Crystals that contain gallium compared by transverse speed of sound, density and estimated Vickers hardness

None of the values below were measured. The transverse speed of sound, density and estimated Vickers hardness of these 9 crystals that contain gallium were calculated with PET-OMat-S in UPET.

```
crystal      structure  transverse speed of sound (km/s)  density (g/cm³)  estimated Vickers hardness (GPa)
AlGa3P2N2         Cmm2                              3.88              4.3                                10
AlGa2AsN2         P3m1                              3.37              5.0                                 9
Al3Ga3As2P4       Pmm2                              3.53              3.6                                 7
Al2GaSbAs2        P3m1                              2.78              4.2                                 5
Ga3In3As5P        Pmm2                              2.44              5.1                                 5
GaInAs2          P-4m2                              2.36              5.2                                 4
Al2GaInSb4          P1                              2.28              4.8                                 4
Ga3InBSb5          R3m                              2.13              5.4                                 4
GaIn2Sb3          Imm2                              1.90              5.4                                 3
```

By and large, the higher the transverse speed of sound, the lower the density. Ga3In3As5P and Al2GaInSb4 go against this tendency. Ga3In3As5P has the higher transverse speed of sound (2.44 km/s against 2.28 km/s), yet its density is higher than that of Al2GaInSb4: 5.1 g/cm³ compared with 4.8 g/cm³. The 5 crystals that contain indium have a mean density of 5.2 g/cm³, the others one of 4.3 g/cm³.